## Data brief: effective electron masses of crystals of space group P-3m1

Below are effective electron masses of 10 crystals of space group P-3m1. None of the values is measured. They were computed in Quantum ESPRESSO with r2SCAN. Before these calculations, each structure was relaxed with PBE. Unlike the other columns, the mean atomic mass is taken from the formula.

| crystal | electron mass (mₑ) | mean atomic mass (u) |
|---|---|---|
| Na3I2Cl | 0.351 | 59.7 |
| Sr2H3I | 0.571 | 50.9 |
| CsAu3O2 | 1.333 | 126.0 |
| LaScO3 | 1.579 | 46.4 |
| LaYSc2O6 | 0.955 | 41.4 |
| Ba2NaLiPd2H6 | 0.484 | 43.6 |
| Rb3BrCl2 | 0.364 | 67.9 |
| CsLi3O2 | 0.498 | 31.0 |
| CsAg3O2 | 1.160 | 81.4 |
| BaCd2P2 | 0.152 | 84.8 |

No crystal here exceeds LaScO3 in effective electron mass, at 1.579 mₑ. None falls below BaCd2P2, at 0.152 mₑ. Knowing the effective electron mass of a crystal here says little about its mean atomic mass. A mean effective electron mass of 1.105 mₑ holds for the 5 crystals that contain oxygen. The remaining ones average 0.384 mₑ.